The table lists the maximum atomic spin moment and maximum gap near the Fermi level of 10 point defects in crystals that contain barium. All values were calculated with HSE06 in VASP 6.6.1. The structures come from an earlier relaxation with PBEsol.

```
crystal    crystal structure                                      defect  max. spin moment of an atom (μB)  max. gap near the Fermi level (eV)
Ba4Ta2O9              P6_3/m  Ba vacancy (site 3 of 3), cell of 29 atoms                              0.27                                4.78
Ba2H3NO6               P-62m                   K-doped, cell of 24 atoms                              0.14                                3.92
BaSr2O3                P-3m1                Sr vacancy, cell of 23 atoms                              0.27                                3.37
Ba2ZrTiO6               P4mm  O vacancy (next to 2 Zr), cell of 29 atoms                              0.00                                3.35
Ba5SrO6                 C2/m  Ba vacancy (site 1 of 3), cell of 23 atoms                              0.44                                3.35
BaZrO3      cubic perovskite                                     8.33% P                              0.33                                2.14
BaLa2MnS5             I4/mcm                  Lu-doped, cell of 36 atoms                              4.27                                1.74
BaNiO3                P6_3mc                  Au-doped, cell of 30 atoms                              0.80                                1.28
BaZrS3                  Pnma                                    4.17% Cl                              0.17                                1.14
K3BaSe2Cl             P4/mmm                Cl vacancy, cell of 27 atoms                              0.01                                1.03
```

The maximum gap near the Fermi level and the maximum atomic spin moment show no clear relation in this table. The maximum gap near the Fermi level ranges from 1.03 eV for the Cl vacancy in K3BaSe2Cl to 4.78 eV for the Ba vacancy in Ba4Ta2O9. Taken as a group, the 7 crystals that contain oxygen have a mean maximum gap near the Fermi level of 3.17 eV. The remaining crystals have a mean of 1.30 eV.